Below you will find 11 films with (311) faces. Their work function and net spin moment per atom were calculated with PBEsol, and VASP 6.6.1 was the program used.

| crystal | crystal structure | film | work function (eV) | net moment per atom (μB) |
|---|---|---|---|---|
| Co(311) | fcc | 10.4 Å | 4.58 | 1.67 |
| Co3Rh(311) | Cu3Au type | 6.5 Å | 4.68 | 1.58 |
| MnNi3(311) | Cu3Au type | 6.3 Å | 4.55 | 1.32 |
| FeNi3(311) | Cu3Au type | 4.2 Å | 4.80 | 1.25 |
| Fe2Pd7(311) | – | 10 Å, Fe at the surface | 4.31 | 0.98 |
| Co2Pd7(311) | – | 10 Å, Co at the surface | 4.64 | 0.73 |
| MoO2(311) | fluorite | 8.9 Å | 4.60 | 0.66 |
| Ni(311) | fcc | 9.4 Å | 4.80 | 0.66 |
| CoRh4(311) | – | 11 Å, Co at the surface | 4.60 | 0.48 |
| Ti2Al7(311) | – | 11 Å, Ti at the surface | 3.65 | 0.19 |
| AlNi3(311) | Cu3Au type | 5.3 Å | 4.58 | 0.17 |

Looking down the column, Co(311) has the largest net spin moment per atom in the table (1.67 μB), while AlNi3(311) has the smallest (0.17 μB). Comparing net spin moment per atom and work function in this table, no clear relation between the two appears.